### Calculated defect formation energy, maximum shift of a host atom and outward shift of the neighbours of aluminium vacancies

The table lists 7 aluminium vacancies. For each, it gives the defect formation energy, maximum shift of a host atom and outward shift of the neighbours. The values were calculated with PET-OMat-S in UPET.

```json
[
  {"crystal": "ZrAl3", "crystal structure": "I4/mmm", "defect": "Al vacancy (site 3 of 3), cell of 31 atoms", "defect formation energy (eV)": 0.892, "max. shift of a host atom (Å)": 0.0, "mean outward shift of neighbours (Å)": -0.017},
  {"crystal": "TiAl6W", "crystal structure": "C2/m", "defect": "Al vacancy (next to 8 Al, 2 Ti and 2 W), cell of 23 atoms", "defect formation energy (eV)": 1.586, "max. shift of a host atom (Å)": 0.1, "mean outward shift of neighbours (Å)": -0.024},
  {"crystal": "AlCu", "crystal structure": "P-1", "defect": "Al vacancy (next to 3 Al and 8 Cu), cell of 29 atoms", "defect formation energy (eV)": 1.482, "max. shift of a host atom (Å)": 0.2, "mean outward shift of neighbours (Å)": -0.032},
  {"crystal": "NbAl6W", "crystal structure": "Cmmm", "defect": "Al vacancy (site 2 of 3), cell of 31 atoms", "defect formation energy (eV)": 1.484, "max. shift of a host atom (Å)": 0.2, "mean outward shift of neighbours (Å)": -0.051},
  {"crystal": "AlRu", "crystal structure": "R-3m", "defect": "Al vacancy, −1.5% biaxial strain in the (111) plane, cell of 31 atoms", "defect formation energy (eV)": 2.509, "max. shift of a host atom (Å)": 0.1, "mean outward shift of neighbours (Å)": -0.099},
  {"crystal": "AlAs", "crystal structure": "Cmc2_1", "defect": "Al vacancy, −1% biaxial strain in the (10-10) plane, cell of 31 atoms", "defect formation energy (eV)": 3.958, "max. shift of a host atom (Å)": 0.2, "mean outward shift of neighbours (Å)": -0.210},
  {"crystal": "Al2SeS", "crystal structure": "–", "defect": "Al vacancy (next to 1 Al and 3 S), sheet, cell of 35 atoms", "defect formation energy (eV)": 2.083, "max. shift of a host atom (Å)": 1.3, "mean outward shift of neighbours (Å)": -0.619}
]
```

The defect formation energy ranged from 0.892 eV for the Al vacancy in ZrAl3 to 3.958 eV for the Al vacancy in AlAs. Defect formation energy and outward shift of the neighbours tended to move in opposite directions. A higher defect formation energy usually came with a smaller outward shift of the neighbours. The tendency failed for the Al vacancy in TiAl6W and the Al vacancy in AlCu. The Al vacancy in TiAl6W had a higher defect formation energy (1.586 eV against 1.482 eV). But its outward shift of the neighbours of -0.024 Å was larger than the -0.032 Å of the Al vacancy in AlCu. Neutral defects were used. Each energy counted atoms as exchanged with the pure elements.